**Calculated mean nearest-neighbour distance and maximum zone-centre phonon frequency without LO shift, crystals of space group P3m1 that contain oxygen**

The mean nearest-neighbour distance and maximum zone-centre phonon frequency without LO shift given here for 11 crystals of space group P3m1 that contain oxygen came from MACE-MPA-0 calculations run in MACE.

| crystal | mean nearest-neighbour distance (Å) | max. phonon at Γ, no LO shift (cm⁻¹) |
|---|---|---|
| W2SiGeO8 | 1.746 | 1050.1 |
| SiGeSn2O8 | 1.766 | 1046.0 |
| AlCuO2 | 1.831 | 785.6 |
| BaSrReSnO6 | 2.104 | 753.8 |
| HfTiGeO6 | 2.041 | 580.0 |
| MgZn3Cd2O6 | 2.026 | 547.9 |
| ZnHgO2 | 2.063 | 519.0 |
| NaLiNbO2 | 2.158 | 479.3 |
| SrSnCO | 2.204 | 461.9 |
| CeLuO3 | 2.270 | 455.1 |
| Cu2SeO | 2.051 | 428.1 |

In most pairs of crystals, the one with the higher maximum zone-centre phonon frequency without LO shift had the smaller mean nearest-neighbour distance. Not every pair followed it. NaLiNbO2 had a higher maximum zone-centre phonon frequency without LO shift than Cu2SeO (479.3 cm⁻¹ against 428.1 cm⁻¹), but a mean nearest-neighbour distance of 2.158 Å, which was larger than the 2.051 Å of Cu2SeO. Likewise, BaSrReSnO6 had a higher maximum zone-centre phonon frequency without LO shift than MgZn3Cd2O6, 753.8 cm⁻¹ compared with 547.9 cm⁻¹. Its mean nearest-neighbour distance, at 2.104 Å, was nevertheless larger than the 2.026 Å recorded for MgZn3Cd2O6. Of all entries, CeLuO3 had the largest mean nearest-neighbour distance, at 2.270 Å, and W2SiGeO8 the smallest, at 1.746 Å.